Computed band gaps of selected crystals that contain silicon

This table gives the band gaps of 17 crystals that contain silicon, as obtained from PW91 calculations carried out in SIESTA. Before these calculations, the structures were relaxed with a different method, LDA. The mean atomic mass in the table is not a result of the calculations. It follows directly from the chemical formula.

| crystal | structure | band gap (eV) | mean atomic mass (u) |
|---|---|---|---|
| Ni3PdSiGe3 | Pm | 0.00 | 66.1 |
| Zr2Ni2SiGe3 | Pm | 0.00 | 68.2 |
| TiTaSi4 | Pmma | 0.00 | 56.9 |
| Si2Ge3C | Imm2 | 0.00 | 47.7 |
| TiSiGe | Fdd2 | 0.00 | 49.5 |
| NiPtSiGe | P2_1 | 0.00 | 88.6 |
| Ti5TaSi2C4 | P-3m1 | 0.00 | 43.7 |
| Si4GePbN8 | R3m | 0.99 | 36.0 |
| ZrSi4GeN8 | R3m | 1.32 | 27.7 |
| HfSi4GeN8 | R3m | 1.46 | 34.0 |
| SnSiO4 | Cmmm | 2.20 | 35.1 |
| ZrSi3O8 | Cmmm | 2.85 | 25.3 |
| In2Si2O7 | C2/m | 3.06 | 36.2 |
| Si3Ge9N16 | P1 | 3.23 | 34.4 |
| Si2GeN4 | P1 | 3.98 | 26.4 |
| Si9Ge3N16 | P1 | 4.21 | 24.8 |
| Si3N4 | P31c | 4.68 | 20.0 |

- In most cases, a higher mean atomic mass goes together with a smaller band gap.
- In2Si2O7 is an exception to this trend: its mean atomic mass is higher than that of ZrSi4GeN8 (36.2 u against 27.7 u), yet its band gap is larger (3.06 eV against 1.32 eV).
- For the 7 crystals that contain nitrogen, the mean band gap comes to 2.84 eV. The other crystals give a mean of 0.81 eV.
- The mean atomic mass hardly distinguishes Si4GePbN8 (36.0 u) from In2Si2O7 (36.2 u), but the band gap does: 0.99 eV against 3.06 eV.